## Table of density of states near the Fermi level and defect formation energy for hydrogen interstitials in crystals that contain titanium

Listed below are 13 hydrogen interstitials in crystals that contain titanium. For each, the density of states near the Fermi level and defect formation energy were calculated with PBEsol, using VASP 6.6.1.

| crystal | crystal structure | defect | DOS within 0.4 eV of the Fermi level (states/eV per atom) | defect formation energy (eV) |
|---|---|---|---|---|
| Ti3Au | Pm-3n | H interstitial, cell of 33 atoms | 1.010 | -0.72 |
| TiAl2 | Pmmn | H interstitial, cell of 25 atoms | 0.683 | -0.71 |
| Ti | P6/mmm | H interstitial, cell of 37 atoms | 1.109 | -0.61 |
| Ti5Ir6Mo | Pm | H interstitial, cell of 25 atoms | 0.699 | -0.14 |
| MgTi4O8 | R-3m | H interstitial, cell of 27 atoms | 0.392 | 0.08 |
| TiSiGe | Fdd2 | H interstitial, cell of 37 atoms | 0.332 | 0.25 |
| TiGa3 | I4/mmm | H interstitial, cell of 37 atoms | 0.343 | 0.40 |
| Ti8Si7Ge | C2/m | H interstitial, cell of 33 atoms | 0.578 | 0.50 |
| TiPd2MoSi4 | P4/mmm | H interstitial, cell of 33 atoms | 0.465 | 0.58 |
| Ti3TaSi4 | Pmmm | H interstitial, cell of 33 atoms | 0.558 | 0.61 |
| TiTa3Si8 | C222 | H interstitial, cell of 25 atoms | 0.315 | 0.86 |
| TiSi2 | Cmcm | H interstitial, cell of 31 atoms | 0.301 | 1.02 |
| TiN | rock salt | H interstitial, cell of 33 atoms | 0.394 | 2.28 |

As a rule, a higher defect formation energy comes with a lower density of states near the Fermi level. The trend is clear but not strict. Against the trend, the density of states near the Fermi level of the H interstitial in Ti3TaSi4 is higher than that of the H interstitial in TiSiGe, at 0.558 states/eV per atom against 0.332 states/eV per atom. This holds although the defect formation energy of the H interstitial in Ti3TaSi4 is higher, at 0.61 eV against 0.25 eV. The comparison of the H interstitial in Ti8Si7Ge with the H interstitial in MgTi4O8 gives another counterexample. For defect formation energy, the values are 0.50 eV for the H interstitial in Ti8Si7Ge and 0.08 eV for the H interstitial in MgTi4O8, so the defect formation energy of the H interstitial in Ti8Si7Ge is higher. For density of states near the Fermi level, the values are 0.578 states/eV per atom for the H interstitial in Ti8Si7Ge and 0.392 states/eV per atom for the H interstitial in MgTi4O8, so the density of states near the Fermi level of the H interstitial in Ti8Si7Ge is higher. The defect formation energy is almost equal for the H interstitial in Ti3Au (-0.72 eV) and the H interstitial in TiAl2 (-0.71 eV). The density of states near the Fermi level is 1.010 states/eV per atom for the H interstitial in Ti3Au and 0.683 states/eV per atom for the H interstitial in TiAl2. The defect formation energy ranges from -0.72 eV for the H interstitial in Ti3Au to 2.28 eV for the H interstitial in TiN. Each defect is neutral. Its energy is computed for atoms exchanged with the pure elements.